## Table of mean nearest-neighbour distance and electron affinity for films that contain zinc

The mean nearest-neighbour distance and electron affinity of 13 films that contain zinc were calculated with PBEsol, using VASP 6.6.1, and are collected in the table.

```
crystal           crystal structure    film  mean nearest-neighbour distance (Å)  electron affinity (eV)
MgZnSe2(11-20)                 P3m1   4.1 Å                                 2.41                   3.338
ZnGaPS(11-20)                   R3m   7.6 Å                                 2.30                   3.782
MgZnCdTe3(10-10)             P6_3mc  11.6 Å                                 2.69                   3.779
ZnSb(010)                      Pbca  11.5 Å                                 2.60                   4.055
HfZnO3(11-20)                   R3c   7.9 Å                                 1.96                   3.551
Mg3Zn2O5(110)                I4/mmm   6.4 Å                                 2.10                   2.990
CaZn2Sb2(10-11)               P-3m1   6.8 Å                                 2.71                   3.812
ZnS(110)                zinc blende  15.1 Å                                 2.29                   3.737
Zn5Se4S(100)                  I-4m2   4.0 Å                                 2.33                   3.345
Zn2AgBO4(100)                 I-42m  11.8 Å                                 1.70                   5.866
Zn5TeSeS3(100)                 Imm2   3.9 Å                                 2.30                   3.298
ZnO(10-10)                 wurtzite   5.6 Å                                 1.88                   4.611
LuZnCuAs2(11-20)               P3m1   6.0 Å                                 2.49                   4.087
```

The mean nearest-neighbour distance does not follow the electron affinity in any evident way in these data. The electron affinity ranges from 2.990 eV for Mg3Zn2O5(110) to 5.866 eV for Zn2AgBO4(100). Averaged over the 3 crystals that contain selenium, the electron affinity is 3.327 eV, against 4.027 eV for the rest.